We collect here the elastic constant C13 and effective hole mass of 16 crystals that contain calcium. PBEsol calculations in the unnamed code provide every value.

```
crystal             C13 (GPa)  hole mass (mₑ)
Ca2PbF6 (P-3m1)         63.86             4.4
CaZnO2 (R3m)            70.20             1.4
Ba4CaO5 (I4/m)          47.68             0.9
Ca3MgC4N8 (R-3m)        57.27             0.9
Sr4CaO5 (I4/m)          50.31             0.8
CaTi2PbO6 (P4mm)        80.77             0.8
Ca6As3P (R-3m)          28.45             0.6
SrCa2As2 (P-3m1)        28.64             0.5
Ca6SeS5 (P-62m)         26.17             0.5
CaHgSO (P6_3mc)         50.42             0.4
SrCaTe2 (P4/mmm)        11.83             0.3
BaSr2CaSb2O (I4mm)      22.32             0.2
CaMg2As2 (P-3m1)        27.16             0.2
Sr2Ca2BiSbO (I4mm)      23.06             0.2
BaSrCa2Sb2O (I4mm)      23.45             0.2
CaMg2Bi2 (P-3m1)        21.23             0.1
```

Of all entries, CaTi2PbO6 shows the highest elastic constant C13 (80.77 GPa), while SrCaTe2 shows the lowest (11.83 GPa). Crystals with a larger effective hole mass tend to have a higher elastic constant C13 as well. Compare Ca6As3P with CaHgSO: the effective hole mass of Ca6As3P, 0.6 mₑ, exceeds that of CaHgSO, 0.4 mₑ, yet the elastic constant C13 of Ca6As3P, 28.45 GPa, is lower than the 50.42 GPa of CaHgSO. Of the crystals in the table, 6 contain strontium. Their mean elastic constant C13 is 26.60 GPa, against 47.32 GPa for the remainder.